## The minimum direct gap, lattice parameter a, effective electron mass and formation energy of crystals of the CdI2 type

The following table gives the calculated minimum direct gap, lattice parameter a, effective electron mass and formation energy of 6 crystals of the CdI2 type. The calculations were carried out with PBE+D3(BJ) in GPAW 26.7.0.

```
crystal  minimum direct gap (eV)   a (Å)  electron mass (mₑ)  formation energy (eV/atom)
PtO2                        1.92  3.1414                0.93                     -0.4268
ZrS2                        1.39  3.6289                0.57                     -1.6912
HfS2                        1.79  3.6048                0.56                     -1.7036
MgI2                        3.77  4.1239                0.47                     -1.3924
CdI2                        2.58  4.2409                0.45                     -0.8788
PbI2                        2.16  4.5558                0.32                     -0.9458
```

The lattice parameter a and the effective electron mass are broadly related in the opposite sense, a larger lattice parameter a usually going with a smaller effective electron mass. An exception is provided by ZrS2 and HfS2. The lattice parameter a is larger for ZrS2, at 3.6289 Å compared with 3.6048 Å, yet the effective electron mass of ZrS2 is larger, at 0.57 mₑ compared with 0.56 mₑ. The largest effective electron mass in the table is found for PtO2 (0.93 mₑ), and the smallest effective electron mass for PbI2 (0.32 mₑ). When the 3 crystals that contain iodine are taken separately, their effective electron masses average 0.41 mₑ. The other crystals average 0.69 mₑ.